The table lists volume per atom and density for 7 crystals of space group Pmm2, calculated with PBE in CP2K. Unlike the other columns, the mean atomic mass follows from the formula alone.

```
crystal     volume per atom (Å³)  density (g/cm³)  mean atomic mass (u)
BaPbPI                     49.85            4.184                 125.6
TiV2MoSi8                  13.80            4.718                  39.2
Sn2SeS                     27.14            5.330                  87.1
ZrTiNb2Si4                 16.21            5.597                  54.7
Ba2NbAlO6                  13.40            6.077                  49.1
SnPbTeS                    32.21            6.258                 121.4
NiPdSiGe                   14.17            7.790                  66.5
```

Values of volume per atom run from 13.40 Å³ (Ba2NbAlO6) up to 49.85 Å³ (BaPbPI). Crystals whose volume per atom is larger tend to have a higher mean atomic mass as well. One case against the tendency is TiV2MoSi8 versus Ba2NbAlO6: volume per atom 13.80 Å³ against 13.40 Å³, but mean atomic mass 39.2 u against 49.1 u, so the mean atomic mass of TiV2MoSi8 is lower. Mean volume per atom: 14.73 Å³ for the 3 crystals that contain silicon, 30.65 Å³ for the others. The densities are probably slightly too low, as PBE usually gives volumes slightly larger than measured.